**Crystals of space group Cmcm that contain thallium: band gap, volume per atom and density**

This table holds calculated values for 6 crystals of space group Cmcm that contain thallium. It gives their band gap, volume per atom and density. r2SCAN in the unnamed code was used.

| crystal | band gap (eV) | volume per atom (Å³) | density (g/cm³) |
|---|---|---|---|
| Th3Tl5 | 0.00 | 28.49 | 12.52 |
| Tl2PbO3 | 0.43 | 19.55 | 9.40 |
| TlAgTe | 0.72 | 28.77 | 8.46 |
| TlPbI3 | 2.53 | 42.25 | 6.23 |
| TlCdI3 | 2.49 | 37.49 | 6.18 |
| TlGeI3 | 1.87 | 37.26 | 5.86 |

Crystals with a higher density mostly have a smaller band gap. One exception is TlPbI3. It has a higher density than TlGeI3 (6.23 g/cm³ against 5.86 g/cm³), but a larger band gap (2.53 eV against 1.87 eV). The density is highest for Th3Tl5 (12.52 g/cm³) and lowest for TlGeI3 (5.86 g/cm³).